### Calculated minimum optical phonon frequency, longitudinal speed of sound and bulk modulus: crystals that contain phosphorus

Below are minimum optical phonon frequency, longitudinal speed of sound and bulk modulus for 13 crystals that contain phosphorus. The values were computed with GFN1-xTB, using tblite.

| crystal | structure | min. optical phonon at Γ (cm⁻¹) | longitudinal speed of sound (km/s) | bulk modulus (GPa) |
|---|---|---|---|---|
| In7As6P | R3 | 33.7 | 3.646 | 54.5 |
| In6SbAs3P2 | Cm | -28.1 | 3.795 | 56.0 |
| Ga7As5P2 | R3m | 30.9 | 4.694 | 59.6 |
| Al2GaAs2P | I-4m2 | 64.6 | 5.324 | 64.8 |
| AlGa3SbP3 | Pmm2 | 40.3 | 5.197 | 66.8 |
| Al2AsP | P2_13 | 73.7 | 5.805 | 66.8 |
| Al4As3P | Cm | 48.2 | 5.555 | 67.8 |
| Al8As4P3N | R3m | 43.1 | 5.846 | 68.7 |
| Al7AsP6 | Cm | 72.8 | 6.903 | 69.6 |
| Al4SbAsP2 | I-42m | 62.9 | 5.640 | 69.6 |
| Al2Ga2InP5 | Cm | 61.8 | 5.917 | 71.0 |
| Al6P5N | C222 | 108.6 | 7.235 | 72.1 |
| BP | wurtzite | 191.6 | 10.924 | 162.8 |

Bulk modulus and longitudinal speed of sound tend to rise together: where bulk modulus is higher, longitudinal speed of sound is mostly higher. Compare Al4As3P and Al2AsP: bulk modulus 67.8 GPa against 66.8 GPa, longitudinal speed of sound 5.555 km/s against 5.805 km/s. Here the higher bulk modulus comes with a longitudinal speed of sound that is lower. Of the crystals listed, 9 contain arsenic. Their mean bulk modulus is 64.2 GPa, against 93.2 GPa for the others.

Where the table gives a negative phonon frequency, that frequency is imaginary, and the structure is not stable in this configuration.